Table of maximum atomic spin moment and maximum gap near the Fermi level for bismuth-doped crystals that contain oxygen

We calculate the maximum atomic spin moment and maximum gap near the Fermi level of 6 bismuth-doped crystals that contain oxygen. We use LDA and run the calculations in VASP 6.6.1. The table below shows the results. All structures are first relaxed with r2SCAN. Only then do we compute the values.

| crystal | crystal structure | defect | max. spin moment of an atom (μB) | max. gap near the Fermi level (eV) |
|---|---|---|---|---|
| Sr3GeO5 | P-43m | Bi-doped, cell of 36 atoms | 0.15 | 1.3 |
| Mg2GeO4 | spinel | Bi-doped, cell of 56 atoms | 0.15 | 1.8 |
| Zr3TiO8 | P-43m | Bi-doped, cell of 48 atoms | 0.20 | 1.6 |
| La2MgGeO6 | R-3 | Bi-doped, cell of 70 atoms | 0.21 | 2.1 |
| CaWO4 | I4_1/a | Bi-doped, cell of 48 atoms | 0.23 | 3.7 |
| YScSi2O7 | C2 | Bi-doped, cell of 33 atoms | 0.28 | 2.8 |

The maximum gap near the Fermi level of Bi-doped CaWO4 is 3.7 eV. This is the largest value here. The smallest value belongs to Bi-doped Sr3GeO5, at 1.3 eV. The table shows a trend. The maximum gap near the Fermi level is usually larger in crystals whose maximum atomic spin moment is larger. Bi-doped Mg2GeO4 has a maximum atomic spin moment of 0.15 μB and a maximum gap near the Fermi level of 1.8 eV. Bi-doped Zr3TiO8 has a larger maximum atomic spin moment, 0.20 μB. Its maximum gap near the Fermi level, 1.6 eV, is nonetheless smaller. This pair goes against the trend. Group the crystals. Those that contain germanium (3 of them) average 1.7 eV in maximum gap near the Fermi level. The remaining ones average 2.7 eV.